Summary of volume per atom and density for crystals that contain gold

Below are the volume per atom and density of 9 crystals that contain gold. All values were calculated with MS2 in VASP.

| crystal | structure | volume per atom (Å³) | density (g/cm³) |
|---|---|---|---|
| Ag2AuSn3 | Fmm2 | 21.04 | 10.113 |
| KAu | CsCl type | 30.25 | 6.478 |
| CsAu | CsCl type | 38.72 | 7.073 |
| CuAu2Sn | P4mm | 17.08 | 14.004 |
| CsKAu2 | P4/mmm | 34.78 | 6.755 |
| CuAu5Sn6 | P-3m1 | 21.43 | 11.369 |
| AuPb4 | Fd-3m | 31.31 | 10.879 |
| In2Au | antifluorite | 23.08 | 10.232 |
| InAu6Sn | Fm-3m | 17.98 | 16.336 |

On the whole, the density fell as the volume per atom rose, though not in every case. A counterexample was CsAu compared with KAu. Its volume per atom of 38.72 Å³ exceeded the 30.25 Å³ of KAu, but its density of 7.073 g/cm³ was higher than the 6.478 g/cm³ of KAu. The higher density of CsAu came from its heavier atoms: the mean atomic mass was 165 u, compared with 118 u for KAu. This outweighed its larger volume per atom. Averaged over the 4 crystals that contain tin, the volume per atom was 19.38 Å³, compared with 31.63 Å³ for the others.